Calculations with MS2 in GPAW 26.7.0 yield the band gap and net spin moment per atom of 7 crystals that contain oxygen, which the table collects. Before these calculations, the structures were relaxed with PBEsol. The column of mean atomic mass follows from the chemical formula and was not calculated.

| crystal | structure | band gap (eV) | net moment per atom (μB) | mean atomic mass (u) |
|---|---|---|---|---|
| LaFeO3 | R-3c | 1.388 | 0.00 | 48.55 |
| MnGa2O4 | spinel | 0.994 | 0.00 | 36.91 |
| Fe2PbO4 | Ama2 | 0.604 | 1.43 | 54.70 |
| Li3Al2NiO6 | C2/m | 0.970 | 0.08 | 19.12 |
| NiO | R-3m | 2.186 | 0.00 | 37.35 |
| NbVO4 | P-4m2 | 0.000 | 0.33 | 34.64 |
| AlFe2O4 | spinel | 0.000 | 1.29 | 28.95 |

As a tendency, the band gap is smaller in those crystals whose net spin moment per atom is larger. Compare Fe2PbO4 and NbVO4: the first has the larger net spin moment per atom, 1.43 μB against 0.33 μB, but its band gap is larger, 0.604 eV against 0.000 eV. Averaged over the 3 crystals that contain iron, the net spin moment per atom is 0.91 μB. Over the remaining crystals it is 0.10 μB.